Calculated Young's modulus, volume per atom and bulk modulus for crystals of three elements

For 9 crystals of three elements, we calculated the Young's modulus, volume per atom and bulk modulus with SevenNet-l3i5, running SevenNet 0.13.0. Here is what came out. The mean atomic mass needs no calculation, since the formula fixes it.

| crystal | structure | Young's modulus (GPa) | volume per atom (Å³) | mean atomic mass (u) | bulk modulus (GPa) |
|---|---|---|---|---|---|
| Y6SnPb | P4/mmm | 35 | 28.8 | 107 | 46.19 |
| Ti2FeS4 | spinel | 40 | 17.9 | 40 | 99.17 |
| InTlAs2 | P-4m2 | 43 | 30.9 | 117 | 40.99 |
| CoAgSb4 | P2_1/c | 45 | 23.2 | 109 | 71.53 |
| MnCoTe2 | Pmma | 111 | 17.5 | 92 | 129.64 |
| MnFe5Co | Cm | 156 | 11.4 | 56 | 160.50 |
| Mn2CoPt | P4/mmm | 175 | 13.7 | 91 | 177.59 |
| VWSi4 | C2/m | 237 | 13.2 | 58 | 206.29 |
| Fe3CoB4 | Pm | 255 | 8.0 | 34 | 246.83 |

Where the Young's modulus is higher, the bulk modulus is usually higher too. A case that breaks the pattern is InTlAs2 next to Y6SnPb. Its Young's modulus is higher, 43 GPa compared with 35 GPa, and still its bulk modulus is lower, 40.99 GPa compared with 46.19 GPa.